Point defects in crystals that contain carbon: density of states near the Fermi level and defect formation energy

The table below lists the density of states near the Fermi level and defect formation energy of 9 point defects in crystals that contain carbon, calculated with PBE in GPAW.

```
crystal    crystal structure                                                     defect  DOS within 0.4 eV of the Fermi level (states/eV per atom)  defect formation energy (eV)
Hf7TiC4N4               Pmm2  N-on-C antisite (next to 4 Hf and 2 Ti), cell of 32 atoms                                                      0.216                        -1.285
ZrHfC2                P4/mmm        C vacancy (next to 2 Hf and 4 Zr), cell of 31 atoms                                                      0.205                         1.195
ZrHfCN                P4/mmm                           H interstitial, cell of 33 atoms                                                      0.244                         1.481
Ge7C                   P-43m                           C interstitial, cell of 33 atoms                                                      0.222                         2.206
ZrNb3C4                 R-3m                           B interstitial, cell of 33 atoms                                                      0.324                         3.141
Nb2GaC              P6_3/mmc                               Nb vacancy, cell of 31 atoms                                                      0.414                         3.618
Ti3CN2                 P-3m1                           N interstitial, cell of 25 atoms                                                      0.333                         3.925
TaNbC2                  R-3m                               Ta vacancy, cell of 27 atoms                                                      0.293                         4.104
Zr3Ti2C5                C2/m                 Zr vacancy (site 1 of 2), cell of 29 atoms                                                      0.293                         8.792
```

The defect formation energy ranges from -1.285 eV for the N-on-C antisite in Hf7TiC4N4 to 8.792 eV for the Zr vacancy in Zr3Ti2C5. Crystals with a higher defect formation energy tend to have a higher density of states near the Fermi level as well, although the relation is not strict. The tendency does not hold for the Zr vacancy in Zr3Ti2C5 and the Nb vacancy in Nb2GaC. The defect formation energy is 8.792 eV for the Zr vacancy in Zr3Ti2C5 and 3.618 eV for the Nb vacancy in Nb2GaC, but the density of states near the Fermi level of the Zr vacancy in Zr3Ti2C5, 0.293 states/eV per atom, is lower than the 0.414 states/eV per atom of the Nb vacancy in Nb2GaC. Averaged over the 3 crystals that contain hafnium, the defect formation energy is 0.464 eV. For the others, the mean is 4.298 eV.

Only neutral defects are treated, with energies defined relative to the pure elements as the source and sink of atoms.